### Computed electron affinity and ionisation energy across films with (010) faces

This table covers 10 films with (010) faces. It shows electron affinity and ionisation energy. Each value is a PBE result from CP2K. Each crystal structure was first relaxed with PBEsol, then used in these calculations.

```
crystal,crystal structure,film,electron affinity (eV),ionisation energy (eV)
BaSeO3(010),P2_1/m,5.6 Å,1.771,6.21
Li4BrCl3(010),C2/m,3.6 Å,1.973,7.03
YTaO4(010),P2/c,10.8 Å,3.476,7.64
AlGa3As2P2(010),Cm,3.9 Å,3.775,5.58
TiO2(010),P2_1/c,4.9 Å,3.800,6.66
Ge2BiSbTe5(010),Cm,6.1 Å,3.804,4.54
TaAlO4(010),C2/c,10.0 Å,3.814,7.02
Nb2AsP(010),Imm2,3.4 Å,4.824,4.88
Si2Ge2Br(010),–,"13 Å, H-capped, Br at the surface",4.913,5.25
SnSiO4(010),Cmmm,6.4 Å,5.760,7.47
```

In this table, ionisation energy and electron affinity show no clear relation. Group the crystals by whether they contain oxygen. There are 5 that do, with a mean ionisation energy of 7.00 eV. The others have a mean of 5.46 eV.